# Minimum direct gap, density and volume per atom for a set of crystals that contain aluminium

The table lists the minimum direct gap, density and volume per atom of 6 crystals that contain aluminium. All values were calculated with r2SCAN in the unnamed plane-wave code.

| crystal | structure | minimum direct gap (eV) | density (g/cm³) | volume per atom (Å³) |
|---|---|---|---|---|
| Al2CS | R3m | 2.16 | 2.6 | 15.4 |
| Mg3AlGaO6 | R3m | 3.81 | 3.7 | 10.8 |
| Y4AlGaAs6 | P3m1 | 0.79 | 4.2 | 29.9 |
| Ti2AlNi2P | R3m | 0.52 | 5.2 | 14.4 |
| AlIn3Sb4 | P3m1 | 0.41 | 5.3 | 33.7 |
| Al4Bi2O9 | Pbam | 3.32 | 6.2 | 11.9 |

The minimum direct gap ranges from 0.41 eV for AlIn3Sb4 to 3.81 eV for Mg3AlGaO6. Crystals with a larger minimum direct gap mostly have a smaller volume per atom. Al2CS is an exception. Its minimum direct gap is larger than that of Ti2AlNi2P (2.16 eV against 0.52 eV). But its volume per atom is larger: 15.4 Å³ against 14.4 Å³.